Calculated band gap, volume per atom and Young's modulus of crystals that contain zinc

Listed below are 6 crystals that contain zinc with their band gap, volume per atom and Young's modulus. The values were calculated in VASP at the optB86b-vdW level.

\begin{tabular}{lrrr}
\hline
crystal & band gap (eV) & volume per atom (Å³) & Young's modulus (GPa) \\
\hline
ZnO (wurtzite) & 0.77 & 12.1 & 108.00 \\
Mg3ZnO4 (Cmmm) & 3.39 & 9.5 & 263.71 \\
LiZn (Fd-3m) & 0.00 & 14.4 & 67.18 \\
Mg3ZnO4 (P4/mmm) & 2.64 & 9.6 & 271.13 \\
MgZnO2 (P3m1) & 1.80 & 12.0 & 116.39 \\
ZnO (rock salt) & 0.86 & 10.0 & 180.15 \\
\hline
\end{tabular}

Crystals with a larger volume per atom mostly had a lower Young's modulus. The tendency did not hold for Mg3ZnO4 (P4/mmm) and Mg3ZnO4 (Cmmm). Mg3ZnO4 (P4/mmm) had a volume per atom of 9.6 Å³ and a Young's modulus of 271.13 GPa, while Mg3ZnO4 (Cmmm) had 9.5 Å³ and 263.71 GPa, so the larger volume per atom came with the higher Young's modulus. No crystal in the table had a Young's modulus above that of Mg3ZnO4 (P4/mmm), which was 271.13 GPa, or below that of LiZn, which was 67.18 GPa.